# Density, density of states near the Fermi level and band gap of crystals of four elements

We calculated the density, density of states near the Fermi level and band gap of 9 crystals of four elements with r2SCAN, using the unnamed code, and collected the results in the table below. No calculation was needed for the mean atomic mass. It is fixed by each formula. Whether every one of these crystals can actually be made is beyond what these calculations show. Some exist only on paper.

| crystal | structure | mean atomic mass (u) | density (g/cm³) | DOS within 0.2 eV of the Fermi level (states/eV per atom) | band gap (eV) |
|---|---|---|---|---|---|
| InAu2SnSb | P3m1 | 149.85 | 10.172 | 0.43 | 0.0 |
| CuAgPdSn | R3m | 99.14 | 10.096 | 0.31 | 0.0 |
| ZrHfAsC | P4/mmm | 89.16 | 8.951 | 0.30 | 0.0 |
| TaRuCN | P3m1 | 77.01 | 11.804 | 0.60 | 0.0 |
| TaMoCO | P3m1 | 76.23 | 11.613 | 0.50 | 0.0 |
| TiPdRu2Si2 | P-6m2 | 68.77 | 8.263 | 0.86 | 0.0 |
| TiVSiGe | Cmm2 | 49.88 | 5.783 | 0.60 | 0.0 |
| Li2Mg4CoAu | R-3m | 45.88 | 4.614 | 0.51 | 0.0 |
| Al2InAsN2 | P3m1 | 45.29 | 4.749 | 0.10 | 0.0 |

As a rule, a higher density comes with a higher mean atomic mass here, with some exceptions. TaRuCN and InAu2SnSb are an exception. TaRuCN has a higher density than InAu2SnSb (11.804 g/cm³ and 10.172 g/cm³), but a lower mean atomic mass (77.01 u and 149.85 u). The volume per atom explains it. For InAu2SnSb it is 24.462 Å³, for TaRuCN only 10.833 Å³, so InAu2SnSb ends up less dense despite its heavier atoms.